**Elastic constant C44, density and longitudinal speed of sound computed for crystals of space group I4/mmm**

For 7 crystals of space group I4/mmm, the elastic constant C44, density and longitudinal speed of sound were calculated at the PBEsol level using VASP. The results are collected in the following table.

```
crystal   C44 (GPa)  density (g/cm³)  longitudinal speed of sound (km/s)
CsAuCl3           5             4.99                                2.29
Cs2HgF4           8             5.82                                2.87
Ca2As            30             3.25                                5.09
CaRu2Ge2         50             7.25                                5.07
TiTa2N3         104            12.31                                6.67
ZrV2C3          160             6.22                                9.08
W2MoSi6         209             8.74                                7.50
```

Crystals with a higher elastic constant C44 tend to have a higher longitudinal speed of sound as well. An exception: CaRu2Ge2 has a higher elastic constant C44 than Ca2As (50 GPa and 30 GPa), but the longitudinal speed of sound of CaRu2Ge2, 5.07 km/s, is lower than that of Ca2As, 5.09 km/s. At one end of the elastic constant C44 range stands W2MoSi6 with 209 GPa. At the other end stands CsAuCl3 with 5 GPa.